For 6 crystals that contain zinc we calculated the Fermi velocity, mean nearest-neighbour distance and formation energy with vdW-DF-C09 in SIESTA, and the results are in the table below. Keep in mind that the mean atomic mass is worked out from the formula alone.

| crystal | mean Fermi velocity (×10⁵ m/s) | mean atomic mass (u) | mean nearest-neighbour distance (Å) | formation energy (eV/atom) |
|---|---|---|---|---|
| LaZn (CsCl type) | 4.672 | 102.14 | 3.1853 | -0.2918 |
| LiMg2Zn (Heusler) | 11.221 | 30.23 | 2.8410 | -0.1068 |
| ZnNiAu2 (P4/mmm) | 5.145 | 129.50 | 2.7023 | -0.1331 |
| ZnAg (CsCl type) | 14.383 | 86.62 | 2.6992 | -0.0566 |
| ZnNiBi2 (P-3m1) | 6.484 | 135.51 | 2.6579 | 0.0827 |
| ZnNiPt2 (P4/mmm) | 3.321 | 128.56 | 2.6340 | -0.3222 |

In terms of Fermi velocity, ZnNiPt2 sits at the low end with 3.321 ×10⁵ m/s and ZnAg at the high end with 14.383 ×10⁵ m/s. On the whole, the formation energy and the Fermi velocity go up together: a higher formation energy tends to come with a higher Fermi velocity.

ZnNiBi2 and LiMg2Zn go the other way. Although the formation energy of ZnNiBi2 (0.0827 eV/atom) is higher than that of LiMg2Zn (-0.1068 eV/atom), the Fermi velocity of ZnNiBi2 (6.484 ×10⁵ m/s) is lower than that of LiMg2Zn (11.221 ×10⁵ m/s). Looking at the 3 crystals that contain nickel, their Fermi velocity averages 4.983 ×10⁵ m/s. The other crystals average 10.092 ×10⁵ m/s.